**Mean nearest-neighbour distance, effective electron mass and density in crystals of four elements from calculations**

This table lists the mean nearest-neighbour distance, effective electron mass and density of 6 crystals of four elements. The values were calculated with PBE in CP2K. The calculations did not produce the mean atomic mass. It was worked out from the formula.

```
crystal     structure  mean nearest-neighbour distance (Å)  electron mass (mₑ)  density (g/cm³)  mean atomic mass (u)
HfZnO2F2          R3m                                 2.13               0.506             7.66                 52.31
Si2GePb3C6       P31m                                 2.01               0.169             7.59                 68.54
CaHf2SnO6        Amm2                                 2.11               0.761             7.36                 61.18
HfSi2SnO8        Immm                                 1.86               0.322             6.48                 40.11
GaInB2N4        P-42m                                 1.76               0.262             5.73                 32.77
LiYTeO           P3m1                                 2.19               0.879             4.60                 59.86
```

Most crystals with a larger mean nearest-neighbour distance also show a larger effective electron mass. This does not have to hold for every pair. The trend does not hold for HfZnO2F2 and CaHf2SnO6. HfZnO2F2 has a mean nearest-neighbour distance of 2.13 Å, while CaHf2SnO6 has 2.11 Å. However, HfZnO2F2 has an effective electron mass of 0.506 mₑ, which is smaller than the 0.761 mₑ of CaHf2SnO6. LiYTeO has an effective electron mass of 0.879 mₑ. This is the largest effective electron mass in the table. Si2GePb3C6 has the smallest effective electron mass, at 0.169 mₑ.